Table of formation energy, minimum direct gap and maximum zone-centre phonon frequency without LO shift for crystals that contain tellurium

The formation energy, minimum direct gap and maximum zone-centre phonon frequency without LO shift in this table were calculated for 7 crystals that contain tellurium with r2SCAN+rVV10. The calculations were run in the unnamed code.

```
crystal            formation energy (eV/atom)  minimum direct gap (eV)  max. phonon at Γ, no LO shift (cm⁻¹)
AlSiTe3 (P-31m)                       -0.3265                     1.57                                 508.2
Rb2NiTe2 (Immm)                       -0.7893                     1.00                                 239.7
Sc2Ge2Te5 (P-3m1)                     -0.7675                     0.77                                 246.2
W3Te5S (Cm)                           -0.2130                     1.14                                 362.6
Mo2Te3Se (P3m1)                       -0.3977                     0.85                                 318.2
MoTe2 (P6_3mc)                        -0.2977                     1.11                                 293.8
K5AgTe3 (P-62m)                       -0.9163                     1.47                                 149.3
```

W3Te5S shows the highest formation energy in the table (-0.2130 eV/atom), while the lowest belongs to K5AgTe3 (-0.9163 eV/atom). Where the maximum zone-centre phonon frequency without LO shift is higher, the formation energy is mostly higher as well. For AlSiTe3 (maximum zone-centre phonon frequency without LO shift 508.2 cm⁻¹, formation energy -0.3265 eV/atom) and W3Te5S (maximum zone-centre phonon frequency without LO shift 362.6 cm⁻¹, formation energy -0.2130 eV/atom), the tendency fails: the higher maximum zone-centre phonon frequency without LO shift belongs to AlSiTe3, yet its formation energy is lower.